**Crystals that contain palladium: calculated mean nearest-neighbour distance, Grüneisen parameter and bulk modulus**

I calculated the mean nearest-neighbour distance, Grüneisen parameter and bulk modulus of 11 crystals that contain palladium with PBEsol in VASP 6.6.1 and list the results in the table below.

```
crystal             mean nearest-neighbour distance (Å)  Grüneisen parameter at 300 K  bulk modulus (GPa)
CaPd (CsCl type)                                   3.01                         1.795                  63
LuPd (CsCl type)                                   2.94                         2.012                 113
LaPd3 (Cu3Au type)                                 2.93                         2.282                 131
HfAlPd2 (Heusler)                                  2.75                         2.444                 174
Sc2NiPdSb2 (P-4m2)                                 2.65                         1.656                 113
Li3ScPd4 (Im-3m)                                   2.63                         1.792                  97
LiPd (WC type)                                     2.61                         1.455                  93
LiPd2Ge (Heusler)                                  2.59                         2.281                 143
AlPd (P2_13)                                       2.55                         1.971                 167
Pd3PtAs8 (R-3)                                     2.45                         1.581                 135
Cs3RbPd2C4 (Cm)                                    2.20                         1.198                  33
```

The bulk modulus ranges from 33 GPa for Cs3RbPd2C4 to 174 GPa for HfAlPd2. As a rule, though not without exceptions, the crystals with a higher bulk modulus are also those whose Grüneisen parameter is larger.

Compare AlPd and LaPd3. The bulk modulus of AlPd is higher (167 GPa against 131 GPa), but its Grüneisen parameter is smaller (1.971 against 2.282), contrary to the tendency. Likewise, the bulk modulus of Pd3PtAs8 (135 GPa) is higher than that of CaPd (63 GPa), while the Grüneisen parameter of Pd3PtAs8 (1.581) is smaller than that of CaPd (1.795).